The table lists mean nearest-neighbour distance and density for 12 crystals of space group P-6m2, calculated with rev-vdW-DF2 in Quantum ESPRESSO 7.5.

```
crystal    mean nearest-neighbour distance (Å)  density (g/cm³)
TaWTe2Se2                               2.6754             9.06
ReMoTe2S2                               2.5658             7.63
Mo2Te3Se                                2.6909             7.45
CaZnGeBi2                               2.8237             6.49
SnC                                     2.0798             5.73
SnPbSeS                                 2.7140             5.08
ZnCdSeS                                 2.4696             4.58
Ga2SeS                                  2.4133             4.46
GaB3P2N2                                1.7822             2.89
CaInH2N                                 2.2004             2.79
GaB3PN3                                 1.7874             2.67
AlB3P2N2                                1.7696             2.30
```

The mean nearest-neighbour distance ranges from 1.7696 Å for AlB3P2N2 to 2.8237 Å for CaZnGeBi2. Where the mean nearest-neighbour distance is larger, the density is higher in most cases.

Not every pair follows this. For CaZnGeBi2 the mean nearest-neighbour distance is 2.8237 Å, for TaWTe2Se2 it is 2.6754 Å, yet the density of CaZnGeBi2, at 6.49 g/cm³, is lower than the 9.06 g/cm³ of TaWTe2Se2. ReMoTe2S2 and SnPbSeS give one more exception. Although the mean nearest-neighbour distance of SnPbSeS is larger (2.7140 Å compared with 2.5658 Å), the density of SnPbSeS is lower: 5.08 g/cm³ compared with 7.63 g/cm³ for ReMoTe2S2. For TaWTe2Se2 and SnPbSeS the mean nearest-neighbour distance is close, 2.6754 Å against 2.7140 Å, while the density clearly differs, 9.06 g/cm³ against 5.08 g/cm³.